Below are 12 films with (010) faces with their mean nearest-neighbour distance and surface energy, as calculated in UPET 0.3.1 with PET-OMAD-S.

| crystal | crystal structure | film | mean nearest-neighbour distance (Å) | surface energy (J/m²) |
|---|---|---|---|---|
| Nb2As3P(010) | Cm | 6.7 Å | 2.526 | 1.70 |
| WMoSi2Ge2(010) | Amm2 | 4.6 Å | 2.527 | 1.89 |
| Hf4NbC3N2(010) | Imm2 | 9.0 Å | 2.191 | 1.69 |
| Ta3Nb(010) | Cmmm | 9.4 Å | 2.779 | 2.42 |
| Hf2TaC3(010) | Immm | 9.1 Å | 2.204 | 1.87 |
| CaHfPt2(010) | Amm2 | 6.8 Å | 2.693 | 1.29 |
| Ta5WC6(010) | Cmmm | 13.4 Å | 2.152 | 1.50 |
| Ta2WMoSi8(010) | Cmm2 | 12.0 Å | 2.560 | 2.22 |
| NiPdSi2(010) | Pmn2_1 | 21.5 Å | 2.333 | 1.77 |
| TiW(010) | Cmmm | 13.7 Å | 2.679 | 2.40 |
| Nb3V2N5(010) | Amm2 | 7.1 Å | 2.066 | 3.02 |
| ZrSi(010) | Pnma | 5.7 Å | 2.543 | 1.97 |

In terms of surface energy, CaHfPt2(010) sits at the low end with 1.29 J/m² and Nb3V2N5(010) at the high end with 3.02 J/m². Sorting by surface energy does not bring the mean nearest-neighbour distance into any recognisable order. The 3 crystals that contain hafnium have a mean surface energy of 1.62 J/m², the others one of 2.10 J/m².